We computed the transverse speed of sound, volume per atom, estimated Vickers hardness and longitudinal speed of sound of 6 crystals that contain arsenic with LDA in VASP. The values are listed below.

| crystal | structure | transverse speed of sound (km/s) | volume per atom (Å³) | estimated Vickers hardness (GPa) | longitudinal speed of sound (km/s) |
|---|---|---|---|---|---|
| Ga5SbAs2P2 | I-4m2 | 2.98 | 22.11 | 6.9 | 5.150 |
| Al3Ga3As5P | P3m1 | 3.18 | 21.88 | 6.7 | 5.575 |
| Al3Ga2As5 | R3m | 3.10 | 22.33 | 6.4 | 5.460 |
| Ga3InAs4 | P-43m | 2.66 | 23.36 | 5.9 | 4.707 |
| Al2SbAs | P3m1 | 2.84 | 25.53 | 5.0 | 5.130 |
| In3AsP2 | P6_3mc | 2.46 | 25.66 | 4.7 | 4.579 |

In most cases, a larger volume per atom goes together with a lower estimated Vickers hardness. Ga5SbAs2P2 is an exception to this trend: its volume per atom is larger than that of Al3Ga3As5P (22.11 Å³ against 21.88 Å³), yet its estimated Vickers hardness is higher (6.9 GPa against 6.7 GPa). Of all entries, In3AsP2 shows the largest volume per atom, at 25.66 Å³, while Al3Ga3As5P shows the smallest volume per atom, at 21.88 Å³.